I calculated Poisson's ratio, volume per atom and density for 15 crystals that contain bismuth with PET-MAD-S 1.6, using UPET 0.3.1. The results are collected in the table below.

| crystal | structure | Poisson's ratio | volume per atom (Å³) | density (g/cm³) |
|---|---|---|---|---|
| Cd2Sn2Bi3Sb | C2 | 0.320 | 37.32 | 6.73 |
| BaLiBi | P-6m2 | 0.186 | 33.85 | 5.78 |
| Ba2Ag2BiSb | P-3m1 | 0.217 | 32.52 | 6.99 |
| AlGa4Bi5 | I-4 | 0.260 | 32.19 | 6.97 |
| Ga4BiSb3 | Pmm2 | 0.249 | 29.70 | 5.96 |
| In2CuBiSe2 | I-4m2 | 0.331 | 28.74 | 6.36 |
| Mg2CdBi2 | P-3m1 | 0.423 | 28.61 | 6.72 |
| Y2PdPtBi2 | R3m | 0.320 | 24.92 | 9.96 |
| CuAu3Bi4 | P2/m | 0.389 | 24.68 | 12.53 |
| InBBiAs | R3m | 0.245 | 24.56 | 6.92 |
| TaNbBi2 | Imm2 | 0.275 | 22.93 | 12.52 |
| CaCdBiF | P4/nmm | 0.311 | 22.75 | 6.94 |
| Na2LiBi3S6 | P2/m | 0.272 | 22.36 | 5.40 |
| OsBiP | Pmn2_1 | 0.229 | 19.33 | 12.32 |
| AlAg6Bi | Pmm2 | 0.402 | 18.75 | 9.78 |

The highest Poisson's ratio in the table belongs to Mg2CdBi2 (0.423), the lowest to BaLiBi (0.186). In this table, knowing the volume per atom of a crystal tells me little about its Poisson's ratio. A pair with similar volume per atom but distinct Poisson's ratio is CuAu3Bi4 (24.68 Å³, 0.389) and InBBiAs (24.56 Å³, 0.245). Averaged over the 3 crystals that contain cadmium, the Poisson's ratio is 0.351, against 0.281 for the remaining ones.